## Band gaps of crystals that contain bromine

Calculations with PBE in Quantum ESPRESSO were carried out for 13 crystals that contain bromine, and the resulting band gaps are collected in the table. The crystal structures had been relaxed beforehand with PBEsol, a different method from the one used here. The mean atomic mass in the table is not a result of the calculations but follows directly from the formula.

```
crystal              structure  band gap (eV)  mean atomic mass (u)
Ni2BrN                   P-4m2            0.0                 52.82
Ni2BrN                    P3m1            0.0                 52.82
FeBiBr                  Pmn2_1            0.0                114.91
Sr2Cu3Br2O4             I4/mmm            0.0                 53.61
Cs2GeSnI4Br2              Pmmm            1.0                112.46
CsPbBr3       cubic perovskite            1.5                115.96
Tl2BrCl                  Fd-3m            2.1                131.03
Tl4BrCl3                 Pm-3m            2.1                125.47
NaAgBr2                   R-3m            2.2                 72.67
Cs2NaBiBr6               Fm-3m            3.1                 97.72
LaBrCl2                     Pm            3.4                 72.43
NaBrF6                     R-3            3.6                 27.11
Li4BrCl3                  C2/m            5.6                 26.75
```

Of the crystals listed, 4 contain chlorine. Their mean band gap is 3.3 eV, against 1.3 eV for the remainder. No clear relation between band gap and mean atomic mass is seen in this table.